Using VASP 6.6.1 with LDA, we obtained the minimum direct gaps of 14 crystals that contain oxygen, listed below. The crystal structures were relaxed beforehand with r2SCAN. Mean atomic masses are taken from the chemical formulas rather than from the calculations.

| crystal | structure | mean atomic mass (u) | minimum direct gap (eV) |
|---|---|---|---|
| LaTaO4 | Cmc2_1 | 63.98 | 3.341 |
| CsReO4 | I4_1/amd | 63.85 | 4.203 |
| Ta2O5 | C2/c | 63.13 | 3.240 |
| BaCaZrHfO6 | I-4 | 54.31 | 3.794 |
| Ag3PO4 | Pnma | 52.32 | 0.159 |
| SbO2 | C2/c | 51.25 | 2.292 |
| BaSrZr2O6 | P4/mmm | 50.34 | 3.406 |
| BaHfTi2O7 | Imma | 47.60 | 2.501 |
| Na2TaNbO6 | R-3 | 41.58 | 2.279 |
| NaSbO3 | R-3 | 38.55 | 3.007 |
| Zn4SiSnO8 | F-43m | 38.31 | 1.427 |
| Sr2SiGeO6 | Fm-3m | 37.19 | 1.284 |
| MnGeO3 | R-3 | 35.11 | 1.160 |
| V2GaInO8 | P-1 | 34.53 | 1.860 |

At the two ends of the minimum direct gap range sit CsReO4, with 4.203 eV, and Ag3PO4, with 0.159 eV. Crystals with a higher mean atomic mass tend to have a larger minimum direct gap as well. Ag3PO4 and NaSbO3 go against this trend: Ag3PO4 has the higher mean atomic mass of the two (52.32 u against 38.55 u), yet its minimum direct gap is smaller (0.159 eV against 3.007 eV). On average, the minimum direct gap is 3.234 eV for the 3 crystals that contain barium and 2.205 eV for the others.